## Density of states near the Fermi level and work function for a set of films that contain nickel

Calculations with LDA, performed in SIESTA, provide the density of states near the Fermi level and work function of the 11 films that contain nickel gathered in the following table. The structures used here had previously been relaxed with PBE.

| crystal | crystal structure | film | DOS within 0.2 eV of the Fermi level (states/eV per atom) | work function (eV) |
|---|---|---|---|---|
| Ni2Ge(001) | Pnma | 14.5 Å | 0.6 | 4.566 |
| CoNiSiGe(001) | P2_1 | 9.2 Å | 0.5 | 4.625 |
| Al2Ni(001) | Immm | 8.0 Å | 0.6 | 4.029 |
| NiIrSi2(100) | Pmn2_1 | 3.5 Å | 0.7 | 4.638 |
| TiNiSi(100) | P4/nmm | 9.0 Å | 0.9 | 4.171 |
| NiRu3(110) | Cmc2_1 | 4.5 Å | 1.6 | 4.878 |
| Cd2Ni3Sn2(110) | C2/m | 7.7 Å | 0.6 | 4.306 |
| FeNiPt(11-20) | P3m1 | 6.7 Å | 1.1 | 4.606 |
| NiRuSi4(100) | C2/m | 6.3 Å | 0.5 | 5.131 |
| Ni3Bi4(001) | C2/m | 5.5 Å | 0.6 | 4.125 |
| NiSi(001) | Pnma | 5.6 Å | 0.6 | 4.385 |

The work function ranges from 4.029 eV for Al2Ni(001) to 5.131 eV for NiRuSi4(100). The work function does not follow the density of states near the Fermi level in any recognizable way across these crystals.